For 8 crystals that contain hafnium I ran PBE0@PBE calculations in GPAW. The table gives the resulting band gaps. I relaxed all crystal structures with PBE before these calculations. Unlike the other columns, the mean atomic mass needs no calculation. The formula gives it.

| crystal | mean atomic mass (u) | band gap (eV) |
|---|---|---|
| HfO2 (rutile) | 70 | 6.50 |
| Li2HfMoO6 (C2) | 38 | 5.21 |
| Zr3HfSe8 (P1) | 90 | 1.93 |
| Zr3HfSi2N8 (Pm) | 44 | 3.69 |
| Li2HfN2 (P-3m1) | 44 | 3.69 |
| HfO2 (I4_1/amd) | 70 | 6.99 |
| Ba4ZrHf2SnO12 (I4/mmm) | 65 | 6.26 |
| HfSe2 (I-42d) | 112 | 3.68 |

The band gap ranges from 1.93 eV for Zr3HfSe8 to 6.99 eV for HfO2 (I4_1/amd). The mean atomic mass does not track the band gap here, as far as I can see. For Zr3HfSi2N8 and HfSe2 the band gap is almost equal (3.69 eV, 3.68 eV). Their mean atomic masses differ clearly, 44 u and 112 u. Crystals that contain oxygen (4 of them) show a mean band gap of 6.24 eV. The others show 3.25 eV.